The table below lists the volume per atom and elastic constant C11 of 20 crystals that contain calcium, calculated with SevenNet-l3i5 in SevenNet 0.13.0.

```
crystal      structure  volume per atom (Å³)  C11 (GPa)
RbKCa2F6         Fm-3m                 18.23     100.56
Ca2TiMoO6        Fm-3m                 12.43     205.90
Ca2SiCO6           R32                 13.54     139.02
SrCaCu2S4       P4/mmm                 20.46     110.29
SrCaWMoO8          I-4                 14.47     112.83
Ca2Ti2O5        P4/mmm                 12.33     289.65
SrCaCu2Se4      P4/mmm                 23.18      75.27
Ca3TiP2C         P-6m2                 21.79      80.66
CaPb3       Cu3Au type                 30.84      41.46
CaAsO3           Fm-3m                 11.97     262.39
CaMg2HgS4          R3m                 20.35     104.67
BaCaFe2O6       P4/mmm                 12.20     182.93
SrCaSn2O6       P4/mmm                 13.67     285.13
BaCaHf2O6       P4/mmm                 14.32     326.05
Ca2NbAlO6        Fm-3m                 11.69     297.13
Ca3AsN           Pm-3m                 21.68     111.80
Ca2TaAlO6       P4/mmm                 11.87     376.07
Ca2MgTeO6        Fm-3m                 12.26     247.63
CaPd2AsP          P4mm                 18.37     143.10
BaCaZr2O6       P4/mmm                 14.91     302.63
```

There is a broad tendency for a higher elastic constant C11 to go with a smaller volume per atom. BaCaZr2O6 and BaCaFe2O6 go against this tendency. BaCaZr2O6 has the higher elastic constant C11 (302.63 GPa against 182.93 GPa), yet its volume per atom is larger (14.91 Å³ against 12.20 Å³). Whether each of these crystals can be made is not something this type of calculation can establish, and some exist only on paper.